We ran PBEsol calculations in VASP on 10 crystals that contain lanthanum, and what you see in the table are the resulting band gap, formation energy, density and volume per atom.

```
crystal,structure,band gap (eV),formation energy (eV/atom),density (g/cm³),volume per atom (Å³)
LaCuSO,P4/nmm,1.57,-2.14,6.407,16.23
La2YAlO6,Fm-3m,2.88,-3.31,6.366,12.77
LaYBe3As4,P-6m2,0.00,-0.50,4.567,22.40
LaInO3,R-3c,2.95,-2.57,7.186,13.94
LaYCu2Sb4,P4mm,0.00,-0.71,7.603,22.99
LaYRh2As2,Imm2,0.00,-1.11,7.902,20.43
LaSi2,I4_1/amd,0.00,-0.73,5.135,21.03
La2AlGa3Ni2,Amm2,0.00,-0.60,6.759,19.39
LaCrS3,R-3c,0.36,-1.43,4.972,19.18
KLaHfTiO6,Pm,2.29,-3.29,6.499,12.78
```

Averaged over the 4 crystals that contain oxygen, the band gap is 2.42 eV, while the others come to 0.06 eV. If you sort by band gap, the volume per atom mostly goes down, so a larger band gap tends to come with a smaller volume per atom. If you compare LaInO3 with La2YAlO6, it goes against the trend. LaInO3 has the larger band gap (2.95 eV against 2.88 eV), and still its volume per atom (13.94 Å³) is larger than that of La2YAlO6 (12.77 Å³).